### Crystals of space group R-3m compared by mean nearest-neighbour distance, linear thermal expansion coefficient at 300 K and longitudinal speed of sound

Calculations with PET-OMAD-S in UPET 0.3.1 supplied the mean nearest-neighbour distance, linear thermal expansion coefficient at 300 K and longitudinal speed of sound shown for the 8 crystals of space group R-3m in this table.

| crystal | mean nearest-neighbour distance (Å) | linear thermal expansion at 300 K (×10⁻⁶/K) | longitudinal speed of sound (km/s) |
|---|---|---|---|
| NbV2B6 | 1.93 | 6 | 9.5 |
| ZrV2B6 | 1.94 | 6 | 9.7 |
| HfV2B6 | 1.94 | 6 | 8.5 |
| ZrTa2B6 | 2.00 | 6 | 7.1 |
| Zr2NbB6 | 2.03 | 7 | 8.7 |
| TaNb2B6 | 2.00 | 8 | 7.6 |
| Ni3Pb2S2 | 2.34 | 19 | 3.3 |
| KYTe2 | 3.17 | 20 | 3.4 |

On the whole, the mean nearest-neighbour distance runs against the longitudinal speed of sound. Where the longitudinal speed of sound is higher, the mean nearest-neighbour distance is usually smaller. Not every pair follows it, however. For Zr2NbB6 the longitudinal speed of sound is 8.7 km/s and for ZrTa2B6 it is 7.1 km/s, so Zr2NbB6 has the higher longitudinal speed of sound, but its mean nearest-neighbour distance of 2.03 Å is larger than the 2.00 Å found for ZrTa2B6. The longitudinal speed of sound ranges from 3.3 km/s for Ni3Pb2S2 to 9.7 km/s for ZrV2B6. Averaged over the 3 crystals that contain vanadium, the longitudinal speed of sound is 9.2 km/s, against 6.0 km/s for the rest.